The following 10 films with (11-20) faces were calculated with PBE in the unnamed plane-wave code. The table gives their ionisation energy, mean nearest-neighbour distance, electron affinity and surface energy.

\begin{tabular}{lrrrrrr}
\hline
crystal & crystal structure & film & ionisation energy (eV) & mean nearest-neighbour distance (Å) & electron affinity (eV) & surface energy (J/m²) \\
\hline
BaSb2O6(11-20) & P-31m & 5.4 Å & 6.227 & 2.0018 & 3.74 & 0.81 \\
KSbO3(11-20) & R-3 & 8.2 Å & 6.208 & 2.1081 & 4.01 & 0.57 \\
ScAlMgO4(11-20) & R3m & 8.2 Å & 5.644 & 1.9110 & 2.05 & 1.18 \\
In2SbP(11-20) & P3m1 & 8.9 Å & 4.936 & 2.6288 & 3.96 & 0.29 \\
Ga2SbP(11-20) & R3m & 8.3 Å & 4.859 & 2.4478 & 3.93 & 0.42 \\
Pb4SeS3(11-20) & R-3m & 4.3 Å & 4.820 & 2.7458 & 3.09 & 0.17 \\
RbLuSO(11-20) & R3m & 3.7 Å & 4.798 & 2.3758 & 2.00 & 0.23 \\
Al3In2Sb5(11-20) & R3m & 9.0 Å & 4.763 & 2.7187 & 3.92 & 0.42 \\
AlIn4Sb3N2(11-20) & R3m & 6.2 Å & 4.564 & 2.3927 & 4.52 & 0.26 \\
GdYSb2(11-20) & R-3m & 4.4 Å & 4.318 & 2.9844 & 3.77 & 0.85 \\
\hline
\end{tabular}

Of the crystals in the table, GdYSb2(11-20) has the largest mean nearest-neighbour distance, at 2.9844 Å, and ScAlMgO4(11-20) has the smallest mean nearest-neighbour distance, at 1.9110 Å. Ranked by mean nearest-neighbour distance, the crystals largely fall in the reverse order in ionisation energy, but the match is not exact. In2SbP(11-20) is an exception to this: its mean nearest-neighbour distance is larger than that of RbLuSO(11-20) (2.6288 Å against 2.3758 Å), yet its ionisation energy is higher (4.936 eV against 4.798 eV). The comparison of Pb4SeS3(11-20) with AlIn4Sb3N2(11-20) gives another exception. Although Pb4SeS3(11-20) has a larger mean nearest-neighbour distance (2.7458 Å versus 2.3927 Å), its ionisation energy is higher: 4.820 eV against 4.564 eV for AlIn4Sb3N2(11-20).